### Crystals of space group I4/mmm that contain silicon, elastic constant C11, Poisson's ratio, entropy at 298 K and elastic constant C44

I ran PET-OMAD-S calculations in UPET 0.3.1 on 7 crystals of space group I4/mmm that contain silicon to get their elastic constant C11, Poisson's ratio, entropy at 298 K and elastic constant C44. The table gives the results.

```json
[
  {"crystal": "CaPd2Si2", "C11 (GPa)": 159, "Poisson's ratio": 0.33, "entropy at 298 K (J/(K·mol of atoms))": 30.29, "C44 (GPa)": 54.66},
  {"crystal": "HfNi2Si2", "C11 (GPa)": 242, "Poisson's ratio": 0.33, "entropy at 298 K (J/(K·mol of atoms))": 26.38, "C44 (GPa)": 90.71},
  {"crystal": "CaNi2Si2", "C11 (GPa)": 188, "Poisson's ratio": 0.29, "entropy at 298 K (J/(K·mol of atoms))": 26.36, "C44 (GPa)": 69.07},
  {"crystal": "HfCo2Si2", "C11 (GPa)": 292, "Poisson's ratio": 0.27, "entropy at 298 K (J/(K·mol of atoms))": 24.38, "C44 (GPa)": 111.28},
  {"crystal": "CaRh2Si2", "C11 (GPa)": 222, "Poisson's ratio": 0.26, "entropy at 298 K (J/(K·mol of atoms))": 25.88, "C44 (GPa)": 70.69},
  {"crystal": "BaZn2Si2", "C11 (GPa)": 111, "Poisson's ratio": 0.22, "entropy at 298 K (J/(K·mol of atoms))": 34.31, "C44 (GPa)": 59.44},
  {"crystal": "SrCo2Si2", "C11 (GPa)": 210, "Poisson's ratio": 0.19, "entropy at 298 K (J/(K·mol of atoms))": 25.09, "C44 (GPa)": 87.11}
]
```

The entropy at 298 K ranges from 24.38 J/(K·mol of atoms) for HfCo2Si2 to 34.31 J/(K·mol of atoms) for BaZn2Si2. On the whole, the entropy at 298 K is lower where the elastic constant C44 is higher. An exception I find is HfNi2Si2, whose elastic constant C44 (90.71 GPa) is higher than that of CaRh2Si2 (70.69 GPa) while its entropy at 298 K (26.38 J/(K·mol of atoms)) is higher than that of CaRh2Si2 (25.88 J/(K·mol of atoms)).